For 11 sheets that contain tellurium we calculated the electron affinity, band gap and ionisation energy with HSE06, using VASP, and collected the results in the table below. The atomic positions and cell shapes were taken from a prior relaxation with PBE+D3(BJ).

```
crystal                            form  electron affinity (eV)  band gap (eV)  ionisation energy (eV)
As2Te3                         2 layers                   4.165          0.840                    5.00
Al2TeSe                        2 layers                   3.707          2.054                    5.80
Sb2Te2O                    single layer                   3.594          1.389                    4.98
Sb2Te3          turned 180°, Te over Te                   4.128          0.863                    4.99
CrSiTe3                        2 layers                   4.249          1.020                    5.27
InTe      turned 180°, Te over a hollow                   3.776          1.504                    5.28
GaGeTe                     single layer                   3.768          1.588                    5.36
Bi2Te2Se           parallel, Te over Bi                   4.430          0.974                    5.40
Bi2Te3                         3 layers                   4.380          0.764                    5.14
CrGeTe3                        2 layers                   4.290          0.934                    5.22
GaTe                       single layer                   3.510          2.212                    5.72
```

The electron affinity and the band gap mostly move in opposite directions: a larger electron affinity usually comes with a smaller band gap. Bi2Te2Se and As2Te3 are an example where the tendency fails: the electron affinity of Bi2Te2Se is larger (4.430 eV against 4.165 eV), and still its band gap, 0.974 eV, is larger than the 0.840 eV found for As2Te3. Bi2Te2Se has the largest electron affinity in the table, at 4.430 eV. The smallest electron affinity belongs to GaTe, at 3.510 eV.